### Crystals that contain hydrogen: elastic constant C44, elastic constant C33 and density

For 9 crystals that contain hydrogen, elastic constant C44, elastic constant C33 and density were calculated with MACE-MPA-0 using MACE. The results are given below.

```
crystal,C44 (GPa),C33 (GPa),density (g/cm³)
ZrCo2H4 (I4_1/a),61.45,264,6.674
ZrVH4 (R-3m),43.16,215,5.102
LaCeH6 (R-3m),38.88,193,5.733
LaYH2O2 (P4/nmm),55.36,192,5.172
ZrSnH4 (R-3m),39.95,147,6.109
Na3AsH6O7 (R3),22.07,92,2.555
SrGaGeH (P3m1),35.76,63,4.999
VHI (P6_3/mmc),1.78,60,4.198
YGe3H3O6 (R3m),3.77,30,3.348
```

ZrCo2H4 has the highest elastic constant C33, at 264 GPa. YGe3H3O6 has the lowest, at 30 GPa. Elastic constant C44 and elastic constant C33 tend to move together here. Crystals with a higher elastic constant C44 mostly show a higher elastic constant C33. The tendency does not hold for LaYH2O2 compared with ZrVH4. With elastic constant C44 values of 55.36 GPa and 43.16 GPa, their elastic constants C33 are 192 GPa and 215 GPa, so the elastic constant C33 of LaYH2O2 is lower. The mean elastic constant C33 is 209 GPa among the 3 crystals that contain zirconium and 105 GPa among the rest.